For 9 point defects in crystals that contain nitrogen, the substitution energy, distance to the site's neighbours and change in volume per atom were calculated with SevenNet-l3i5 using SevenNet, and the results are given below.

```json
[
  {"crystal": "HfNbCN", "crystal structure": "R3m", "defect": "Ti-doped, cell of 28 atoms", "substitution energy (eV)": -1.17, "mean distance to neighbours (Å)": 2.224, "change in volume (%)": -0.689},
  {"crystal": "HfTi4N4", "crystal structure": "I4/m", "defect": "Pb-doped, cell of 36 atoms", "substitution energy (eV)": 6.12, "mean distance to neighbours (Å)": 2.480, "change in volume (%)": 2.756},
  {"crystal": "TiN", "crystal structure": "NiAs type", "defect": "Cl-doped, cell of 36 atoms", "substitution energy (eV)": 2.56, "mean distance to neighbours (Å)": 2.328, "change in volume (%)": 2.598},
  {"crystal": "Ti4NbN5", "crystal structure": "C2/m", "defect": "C-doped, cell of 30 atoms", "substitution energy (eV)": 1.38, "mean distance to neighbours (Å)": 2.146, "change in volume (%)": 0.474},
  {"crystal": "Sc3InN4", "crystal structure": "R-3m", "defect": "C-doped, cell of 32 atoms", "substitution energy (eV)": 2.41, "mean distance to neighbours (Å)": 2.287, "change in volume (%)": 0.510},
  {"crystal": "Ge2SiN4", "crystal structure": "I-42d", "defect": "Sb-doped, cell of 28 atoms", "substitution energy (eV)": 2.49, "mean distance to neighbours (Å)": 2.068, "change in volume (%)": 3.261},
  {"crystal": "Al2GaN3", "crystal structure": "P3m1", "defect": "P-doped, cell of 48 atoms", "substitution energy (eV)": 3.32, "mean distance to neighbours (Å)": 2.165, "change in volume (%)": 2.534},
  {"crystal": "MoN", "crystal structure": "P6_3mc", "defect": "Cr-doped, cell of 32 atoms", "substitution energy (eV)": -0.01, "mean distance to neighbours (Å)": 2.125, "change in volume (%)": -1.170},
  {"crystal": "Y3Sc2Al2N7", "crystal structure": "R3m", "defect": "O-doped, cell of 42 atoms", "substitution energy (eV)": -2.88, "mean distance to neighbours (Å)": 2.339, "change in volume (%)": 0.732}
]
```

A larger change in volume per atom generally went together with a higher substitution energy. Against this tendency, the substitution energy of Sb-doped Ge2SiN4 (2.49 eV) was lower than that of P-doped Al2GaN3 (3.32 eV), even though its change in volume per atom was larger (3.261 % against 2.534 %). The comparison of O-doped Y3Sc2Al2N7 with C-doped Ti4NbN5 gave another exception. O-doped Y3Sc2Al2N7 had the larger change in volume per atom, at 0.732 % against 0.474 %, and yet its substitution energy was lower, at -2.88 eV against 1.38 eV. Of all entries, the substitution energy of Pb-doped HfTi4N4 was highest (6.12 eV), and that of O-doped Y3Sc2Al2N7 was lowest (-2.88 eV). The mean substitution energy was 3.35 eV for the 3 crystals that contain titanium, and 0.69 eV for the rest.

Only neutral defects were considered, with energies for atoms exchanged with the pure elements.